### Computed gap between filled and empty levels and distance to the site's neighbours of sulfur-doped crystals that contain tellurium

The gap between filled and empty levels and distance to the site's neighbours in the following table are calculated values. They were obtained with PBE in VASP for 8 sulfur-doped crystals that contain tellurium.

| crystal | crystal structure | defect | gap between filled and empty levels (eV) | mean distance to neighbours (Å) |
|---|---|---|---|---|
| Sb2As2Te5Se | Cm | S-doped, cell of 30 atoms | 0.450 | 3.096 |
| CsCaYTe3 | Cmcm | S-doped, cell of 36 atoms | 1.457 | 2.777 |
| BiSbTe3 | – | S-doped, sheet, cell of 20 atoms | 0.799 | 2.755 |
| Sb2Te2Se | – | S-doped, sheet, cell of 35 atoms | 0.788 | 2.706 |
| Bi2Sb4Te3Se6 | – | S-doped, sheet, cell of 30 atoms | 0.804 | 2.693 |
| Cd2TeSe | R3m | S-doped, cell of 28 atoms | 0.154 | 2.625 |
| MgCdTe2 | P-4m2 | S-doped, cell of 32 atoms | 1.328 | 2.573 |
| Zn3CdTeSe3 | Pmm2 | S-doped, cell of 32 atoms | 0.723 | 2.495 |

The gap between filled and empty levels ranges from 0.154 eV for S-doped Cd2TeSe to 1.457 eV for S-doped CsCaYTe3. If you sort the crystals by gap between filled and empty levels, the distance to the site's neighbours column shows no clear pattern. Among the crystals in the table, 5 contain selenium. Their mean gap between filled and empty levels is 0.584 eV, compared with 1.195 eV for all others.